**Calculated band gap and effective electron mass for crystals of four elements**

Using VASP and SCAN, the band gap and effective electron mass were calculated for 7 crystals of four elements. The results are tabulated below. Structural relaxation was carried out beforehand with PBE, and the resulting structures were used without further change. Of the quantities listed, the mean atomic mass is the one determined by the formula and not by the calculations.

| crystal | structure | band gap (eV) | mean atomic mass (u) | electron mass (mₑ) |
|---|---|---|---|---|
| BaSrHf2O6 | Fm-3m | 4.09 | 68 | 0.49 |
| Si2SnCO8 | C2 | 3.45 | 26 | 0.66 |
| Sr2ZrSnO6 | P4/mbm | 3.25 | 48 | 0.38 |
| Mg8ZnCdO10 | C2/m | 3.22 | 27 | 0.35 |
| Mg2HfTiO6 | Pmm2 | 3.21 | 37 | 0.50 |
| ZrTiSn2O6 | P4mm | 1.92 | 47 | 0.35 |
| Mg2Zn2CdO5 | R3m | 1.02 | 37 | 0.26 |

Taken as a whole, the entries with a larger band gap also show a larger effective electron mass in most cases. The trend does not hold for Sr2ZrSnO6 and Mg2HfTiO6. Although the band gap of Sr2ZrSnO6 is larger (3.25 eV compared with 3.21 eV), its effective electron mass of 0.38 mₑ is smaller than the 0.50 mₑ of Mg2HfTiO6. The band gap is largest for BaSrHf2O6 and smallest for Mg2Zn2CdO5, with values of 4.09 eV and 1.02 eV respectively.